## Crystals of space group Fm-3m compared by mean nearest-neighbour distance, effective electron mass and formation energy

Calculations with r2SCAN, run in VASP, provide the mean nearest-neighbour distance, effective electron mass and formation energy of the 11 crystals of space group Fm-3m in the table below.

| crystal | mean nearest-neighbour distance (Å) | electron mass (mₑ) | formation energy (eV/atom) |
|---|---|---|---|
| Ag2SnBr6 | 2.8165 | 0.479 | -0.4782 |
| LiTl2SbI6 | 3.1580 | 0.390 | -0.7870 |
| Cs2AgSbI6 | 3.2487 | 0.202 | -1.0998 |
| NaTlCl3 | 2.8907 | 0.284 | -1.2059 |
| Cs2AgSbBr6 | 3.0369 | 0.278 | -1.3605 |
| Cs2AgSbCl6 | 2.8808 | 0.362 | -1.5122 |
| TaAlPb2O6 | 2.1048 | 0.281 | -2.4722 |
| KLi2InF6 | 2.3234 | 0.674 | -2.5871 |
| K2SnF6 | 2.1965 | 0.699 | -2.9394 |
| Sr2ZrGeO6 | 2.0961 | 0.997 | -3.1007 |
| BaCaZr2O6 | 2.2537 | 0.522 | -3.5456 |

The effective electron mass ranges from 0.202 mₑ for Cs2AgSbI6 to 0.997 mₑ for Sr2ZrGeO6. The effective electron mass and the mean nearest-neighbour distance tend to move in opposite directions: a larger effective electron mass usually comes with a smaller mean nearest-neighbour distance. Compare Ag2SnBr6 with TaAlPb2O6: the effective electron mass is 0.479 mₑ for Ag2SnBr6 and 0.281 mₑ for TaAlPb2O6, while the mean nearest-neighbour distance is 2.8165 Å and 2.1048 Å. So the crystal with the larger effective electron mass here has the larger mean nearest-neighbour distance. Splitting the table, we find a mean effective electron mass of 0.281 mₑ for the 3 crystals that contain caesium and of 0.541 mₑ for all others. Although the effective electron mass of Cs2AgSbBr6 (0.278 mₑ) almost equals that of TaAlPb2O6 (0.281 mₑ), their mean nearest-neighbour distances differ clearly: 3.0369 Å against 2.1048 Å.